## Computed substitution energy, change in volume per atom and maximum gap near the Fermi level for a set of lead-doped crystals

For 9 lead-doped crystals, the substitution energy, change in volume per atom and maximum gap near the Fermi level were calculated with r2SCAN using the unnamed plane-wave code, and the results are gathered in the following table.

| crystal | crystal structure | defect | substitution energy (eV) | change in volume (%) | max. gap near the Fermi level (eV) |
|---|---|---|---|---|---|
| GeTe | R3m | Pb-doped, cell of 54 atoms | -0.7 | 1.2 | 0.6 |
| Mg2InAgTe4 | I-42m | Pb-doped, cell of 40 atoms | 1.1 | 1.1 | 0.9 |
| Al4Ga3P7 | R3m | Pb-doped, cell of 42 atoms | 2.4 | 2.1 | 1.1 |
| In2O3 | R3m | Pb-doped, cell of 35 atoms | 2.6 | 1.5 | 0.7 |
| GaAlP2 | P3m1 | Pb-doped, cell of 36 atoms | 2.8 | 2.3 | 0.9 |
| GeNi2O4 | spinel | Pb-doped, cell of 28 atoms | 3.0 | 4.5 | 0.5 |
| MgO2 | Pa-3 | Pb-doped, cell of 48 atoms | 5.4 | 4.1 | 3.1 |
| ScN | zinc blende | Pb-doped, cell of 32 atoms | 5.8 | 2.0 | 1.7 |
| ScTaO4 | P2/c | Pb-doped, cell of 24 atoms | 8.2 | 3.6 | 2.3 |

The highest substitution energy in the table is found for Pb-doped ScTaO4, namely 8.2 eV, and the lowest for Pb-doped GeTe, namely -0.7 eV. The substitution energy and the change in volume per atom broadly move together in this set, so that crystals with a higher substitution energy mostly show a larger change in volume per atom as well. The comparison between Pb-doped ScN and Pb-doped GaAlP2 does not fit this picture. The substitution energy of Pb-doped ScN is 5.8 eV, higher than the 2.8 eV of Pb-doped GaAlP2, but the change in volume per atom of Pb-doped ScN is smaller, at 2.0 % compared with 2.3 %. The defect energies are those of neutral defects, with atoms exchanged with the pure elements.